Results for point defects in crystals that contain aluminium: maximum shift of a host atom and density of states near the Fermi level

For 8 point defects in crystals that contain aluminium, maximum shift of a host atom and density of states near the Fermi level were calculated with LDA in Quantum ESPRESSO and are tabulated below.

| crystal | crystal structure | defect | max. shift of a host atom (Å) | DOS within 0.4 eV of the Fermi level (states/eV per atom) |
|---|---|---|---|---|
| Al2Cu3Ru3 | R-3m | Ru-on-Cu antisite (next to 2 Cu and 6 Ru), cell of 32 atoms | 0.11 | 0.71 |
| Ti4AlInC2 | P-6m2 | In vacancy, cell of 31 atoms | 0.03 | 0.49 |
| TiAlMoC | P-6m2 | Al-on-Mo antisite, cell of 32 atoms | 0.03 | 0.46 |
| Al4Ni2AgRu | P4/mmm | Ni-on-Ag antisite, cell of 32 atoms | 0.11 | 0.45 |
| Zr2AlC | P6_3/mmc | Al interstitial, cell of 33 atoms | 0.91 | 0.35 |
| ScAl3 | Cu3Au type | Sc vacancy, cell of 31 atoms | 0.06 | 0.34 |
| BaAl4 | I4/mmm | Ba vacancy, +1.5% biaxial strain in the (001) plane, cell of 24 atoms | 0.04 | 0.32 |
| Al2Ga2PN3 | Pmm2 | Al-on-Ga antisite (next to 4 N), cell of 32 atoms | 0.05 | 0.05 |

No clear link between the density of states near the Fermi level and the maximum shift of a host atom appears here.